For 15 point defects in crystals that contain germanium, the change in volume per atom and distance to the site's neighbours were calculated in SevenNet at the SevenNet-l3i5 level and are listed below.

```
crystal     crystal structure                                             defect  change in volume (%)  mean distance to neighbours (Å)
LaIr3Ge2               P6/mmm                         Ba-doped, cell of 36 atoms                 0.708                            3.473
ThGeTe                 I4/mmm                                             25% Sn                 2.403                            3.119
Si2Ge3Sn                I-4m2                         Bi-doped, cell of 30 atoms                 1.087                            2.752
SiGe11                   P3m1                         Tl-doped, cell of 48 atoms                 1.488                            2.670
Si2GeSn                  P3m1                                           11.1% Mg                 0.125                            2.614
FeNi4Ir2Ge               Pmmm    25% Cu, −0.5% biaxial strain in the (100) plane                 0.718                            2.598
Ge                   I4_1/amd  6.25% As, +0.5% biaxial strain in the (001) plane                 0.497                            2.547
GeSn                     P3m1                         Mn-doped, cell of 32 atoms                -1.551                            2.485
LiTaGeO5                 C2/c                         Na-doped, cell of 32 atoms                 2.050                            2.259
Mg2GeSnO6                  R3                         In-doped, cell of 40 atoms                 0.677                            2.201
GeSn3O8                  P2/m                         Bi-doped, cell of 24 atoms                 3.131                            2.199
Si3Ge2C                  Imm2  16.7% Ga, +1.6% biaxial strain in the (001) plane                -0.478                            2.176
Hf5GeN8                    Pm                                            12.5% C                 1.083                            2.086
SiGe                       Cm                          B-doped, cell of 30 atoms                -3.525                            2.056
Ge3N4                  P6_3/m                                            12.5% O                 4.438                            1.981
```

Sorting by distance to the site's neighbours does not bring the changes in volume per atom into any recognisable pattern. Distance to the site's neighbours ranges from 1.981 Å for Ge3N4 with 12.5% O up to 3.473 Å for Ba-doped LaIr3Ge2.